The defect formation energy, maximum shift of a host atom and outward shift of the neighbours of 6 point defects in crystals that contain arsenic are given in the table below. None of these values is measured: each was calculated with SevenNet-0 in SevenNet 0.13.0.

```
crystal	crystal structure	defect	defect formation energy (eV)	max. shift of a host atom (Å)	mean outward shift of neighbours (Å)
GaIn3As4	Cm	As-on-In antisite (site 3 of 3), cell of 32 atoms	1.02	0.1	-0.1
Ga4SbAs2P	Pm	Sb-on-As antisite (site 1 of 2), −2.4% biaxial strain in the (001) plane, cell of 32 atoms	0.59	0.2	0.1
Al5SbAs3P	R3m	Sb-on-Al antisite (site 5 of 5), cell of 70 atoms	1.73	0.3	0.2
Nb2W2AsP3	Fmm2	W vacancy, cell of 23 atoms	0.51	0.2	-0.1
AlGa4SbAs4	Cm	Sb-on-Ga antisite (site 1 of 4), cell of 30 atoms	1.28	0.3	0.2
AlAs	Pa-3	As-on-Al antisite, cell of 32 atoms	1.48	0.2	0.0
```

In most cases a larger maximum shift of a host atom goes with a larger outward shift of the neighbours. Averaged over the 3 crystals that contain antimony, the outward shift of the neighbours is 0.2 Å, compared with -0.1 Å for the rest.

The defects are neutral, and their energies are given for atoms exchanged with the pure elements.